## Table of band gap, ionisation energy and electron affinity for films that contain indium

For 8 films that contain indium, the band gap, ionisation energy and electron affinity were calculated with rSCAN in VASP and are given below. All calculations start from structures previously relaxed with PBEsol.

| crystal | crystal structure | film | band gap (eV) | ionisation energy (eV) | electron affinity (eV) |
|---|---|---|---|---|---|
| ScInN2(110) | P4/mmm | 6.8 Å | 0.175 | 3.91 | 3.737 |
| In2CS(11-20) | P3m1 | 5.7 Å | 0.398 | 4.91 | 4.509 |
| InTlTe2(101) | I4/mcm | 10.8 Å | 0.783 | 4.88 | 4.097 |
| AlIn2SbAs2(010) | Imm2 | 8.6 Å | 0.931 | 4.95 | 4.017 |
| In2S3(0001) | R-3c | 11.7 Å | 1.214 | 7.18 | 5.964 |
| Ba3In2O6(101) | I4/mmm | 12.3 Å | 1.395 | 4.66 | 3.261 |
| AlInP2(11-20) | P3m1 | 8.0 Å | 2.044 | 5.88 | 3.837 |
| Ga3InO6(100) | – | 12 Å, In at the surface | 2.704 | 7.06 | 4.355 |

The ionisation energy ranges from 3.91 eV for ScInN2(110) to 7.18 eV for In2S3(0001). A higher ionisation energy mostly goes with a larger electron affinity. AlInP2(11-20) and In2CS(11-20) do not follow this: AlInP2(11-20) has the higher ionisation energy (5.88 eV against 4.91 eV), but its electron affinity is smaller (3.837 eV against 4.509 eV). With almost equal ionisation energies, 7.18 eV and 7.06 eV, In2S3(0001) and Ga3InO6(100) still differ clearly in electron affinity: 5.964 eV against 4.355 eV.